### Films with (0001) faces that contain cobalt: mean nearest-neighbour distance and surface energy

For 7 films with (0001) faces that contain cobalt, the table gives the mean nearest-neighbour distance and surface energy as calculated with MEAM using LAMMPS.

```
crystal         crystal structure    film  mean nearest-neighbour distance (Å)  surface energy (J/m²)
CoCu2(0001)                 P-3m1  19.0 Å                               2.5245                    1.2
CoNi2(0001)             CdI2 type  18.0 Å                               2.4722                    1.6
CoNi3(0001)              P6_3/mmc   4.0 Å                               2.4141                    1.6
FeCo2(0001)             CdI2 type  12.3 Å                               2.4970                    1.9
Co(0001)                      hcp   6.0 Å                               2.4550                    2.1
Fe4CoNi2(0001)               R-3m  11.5 Å                               2.4058                    2.4
Fe4Co(0001)                  R-3m   4.1 Å                               2.3627                    2.8
```

As a rule, the mean nearest-neighbour distance is smaller where the surface energy is higher, with some exceptions. FeCo2(0001) has a higher surface energy than CoNi3(0001) (1.9 J/m² against 1.6 J/m²). Its mean nearest-neighbour distance, at 2.4970 Å, is nevertheless larger than the 2.4141 Å of CoNi3(0001). The mean nearest-neighbour distance ranges from 2.3627 Å for Fe4Co(0001) to 2.5245 Å for CoCu2(0001).